## Crystals with the hcp structure and their Poisson's ratio and lattice parameter c

Here we compare 7 crystals with the hcp structure. For each, the table gives the Poisson's ratio and lattice parameter c. These were calculated with PBEsol, using Quantum ESPRESSO.

| crystal | Poisson's ratio | c (Å) |
|---|---|---|
| Rb | 0.3887 | 8.02 |
| La | 0.2949 | 5.97 |
| Zr | 0.3556 | 5.12 |
| Ag | 0.3624 | 4.69 |
| Y | 0.2377 | 5.56 |
| Sr | 0.2662 | 6.89 |
| Ni | 0.3248 | 4.02 |

The Poisson's ratio is highest for Rb (0.3887). It is lowest for Y (0.2377). In this table, knowing the lattice parameter c of a crystal tells us little about its Poisson's ratio.